This entry lists 6 films that contain sulfur together with their electron affinity, minimum direct gap and ionisation energy, which I obtained from LDA calculations in GPAW with local orbitals. The crystal structures were relaxed beforehand with PBE, not with the method used here.

| crystal | crystal structure | film | electron affinity (eV) | minimum direct gap (eV) | ionisation energy (eV) |
|---|---|---|---|---|---|
| Zn3TeS2(10-10) | – | 10 Å, Te at the surface | 3.92 | 0.7 | 4.66 |
| PbSnS2(11-20) | R-3m | 8.4 Å | 3.63 | 1.1 | 4.65 |
| Zn3S2O(10-10) | – | 10 Å, O at the surface | 4.57 | 1.5 | 6.03 |
| CdHgSeS(11-20) | R3m | 4.3 Å | 4.30 | 1.6 | 5.88 |
| Zn3SeS2(10-10) | – | 10 Å, Se at the surface | 4.16 | 1.6 | 5.80 |
| ZnS(10-10) | – | 10 Å, S at the surface | 4.22 | 2.1 | 6.29 |

In this set the minimum direct gap is smallest for Zn3TeS2(10-10) (0.7 eV) and largest for ZnS(10-10) (2.1 eV). As a rule, a larger minimum direct gap goes with a higher ionisation energy in this table. An exception I find is Zn3SeS2(10-10), whose minimum direct gap (1.6 eV) is larger than that of Zn3S2O(10-10) (1.5 eV) while its ionisation energy (5.80 eV) is lower than that of Zn3S2O(10-10) (6.03 eV).